For 7 antimony-doped crystals, the change in volume per atom and substitution energy given below were calculated with PBE+D3(BJ) using Quantum ESPRESSO.

```json
[
  {"crystal": "In4Te2SeS", "crystal structure": "P3m1", "defect": "Sb-doped, cell of 32 atoms", "change in volume (%)": 1.9, "substitution energy (eV)": 1.6},
  {"crystal": "Sn2SeS3", "crystal structure": "P3m1", "defect": "Sb-doped, cell of 24 atoms", "change in volume (%)": 0.7, "substitution energy (eV)": 1.5},
  {"crystal": "Ga4Te2SeS", "crystal structure": "P3m1", "defect": "Sb-doped, cell of 32 atoms", "change in volume (%)": 1.2, "substitution energy (eV)": 1.5},
  {"crystal": "SnO", "crystal structure": "P4/nmm", "defect": "Sb-doped, cell of 32 atoms", "change in volume (%)": -2.0, "substitution energy (eV)": 1.1},
  {"crystal": "In2SeS", "crystal structure": "Pm", "defect": "Sb-doped, cell of 32 atoms", "change in volume (%)": 1.7, "substitution energy (eV)": 2.0},
  {"crystal": "Se", "crystal structure": "P3_121", "defect": "Sb-doped, cell of 27 atoms", "change in volume (%)": -0.4, "substitution energy (eV)": 0.0},
  {"crystal": "GaInSe2", "crystal structure": "R3m", "defect": "Sb-doped, cell of 28 atoms", "change in volume (%)": 0.7, "substitution energy (eV)": 1.9}
]
```

- Crystals with a higher substitution energy generally have a larger change in volume per atom.
- The tendency does not hold for Sb-doped GaInSe2 and Sb-doped Ga4Te2SeS: the substitution energy of Sb-doped GaInSe2 is higher (1.9 eV against 1.5 eV), while its change in volume per atom is smaller (0.7 % against 1.2 %).
- Of the crystals listed, Sb-doped In4Te2SeS has the largest change in volume per atom (1.9 %) and Sb-doped SnO the smallest change in volume per atom (-2.0 %).
- Averaged over the 4 crystals that contain sulfur, the change in volume per atom is 1.4 %, compared with -0.6 % for the rest.